Here we report the density of states near the Fermi level and substitution energy for 9 arsenic-doped crystals that contain silicon, all calculated with PBEsol using Quantum ESPRESSO 7.5.

| crystal | crystal structure | defect | DOS within 0.4 eV of the Fermi level (states/eV per atom) | substitution energy (eV) |
|---|---|---|---|---|
| ZrCuSi2 | P4/nmm | As-doped, cell of 32 atoms | 0.302 | −0.42 |
| Ga4SiPb | R3m | As-doped, cell of 24 atoms | 0.382 | −0.39 |
| Ti2SiGe | Pmmm | As-doped, cell of 32 atoms | 0.638 | −0.24 |
| Si7Ge | R3 | As-doped, cell of 32 atoms | 0.192 | 0.11 |
| SiSn | P3m1 | As-doped, cell of 24 atoms | 0.277 | 0.48 |
| Pd6Si2Ge | P-62m | As-doped, cell of 27 atoms | 0.199 | 0.81 |
| NiSi2 | fluorite | As-doped, cell of 24 atoms | 0.284 | 0.87 |
| NiPdSi | Amm2 | As-doped, cell of 27 atoms | 0.226 | 1.14 |
| RuSi | CsCl type | As-doped, cell of 32 atoms | 0.189 | 1.72 |

At 0.638 states/eV per atom, the density of states near the Fermi level of As-doped Ti2SiGe is the highest in the table. As-doped RuSi sits at the other end with 0.189 states/eV per atom. Crystals with a higher substitution energy mostly have a lower density of states near the Fermi level. The tendency does not hold for As-doped NiSi2 and As-doped Si7Ge. Although As-doped NiSi2 has a higher substitution energy (0.87 eV, against 0.11 eV for As-doped Si7Ge), its density of states near the Fermi level of 0.284 states/eV per atom is higher than the 0.192 states/eV per atom of As-doped Si7Ge.

Each defect energy describes a neutral defect whose atoms come from or go to the pure elements.